For 6 crystals that contain antimony, formation energy and density of states at the Fermi level were calculated with LDA using VASP 6.6.1. The results are given below.

<table>
<tr><th>crystal</th><th>structure</th><th>formation energy (eV/atom)</th><th>DOS at the Fermi level (states/eV per atom)</th></tr>
<tr><td>CoSb6S2</td><td>P-62m</td><td>0.14</td><td>0.749</td></tr>
<tr><td>GaAuSb</td><td>P4/nmm</td><td>0.07</td><td>0.514</td></tr>
<tr><td>GeSb</td><td>P4/mmm</td><td>0.20</td><td>0.503</td></tr>
<tr><td>GeSb</td><td>NiAs type</td><td>0.13</td><td>0.414</td></tr>
<tr><td>ZnPtSb2</td><td>P-3m1</td><td>-0.28</td><td>0.399</td></tr>
<tr><td>AlGa2Sb4As</td><td>P-4m2</td><td>0.06</td><td>0.149</td></tr>
</table>

On the whole, density of states at the Fermi level follows formation energy. Entries with a higher formation energy mostly show a higher density of states at the Fermi level. GeSb (P4/mmm) and CoSb6S2 deviate from this tendency. GeSb (P4/mmm) has the higher formation energy of the two (0.20 eV/atom against 0.14 eV/atom), yet its density of states at the Fermi level is lower than that of CoSb6S2 (0.503 states/eV per atom against 0.749 states/eV per atom). Formation energy ranges from -0.28 eV/atom for ZnPtSb2 to 0.20 eV/atom for GeSb (P4/mmm).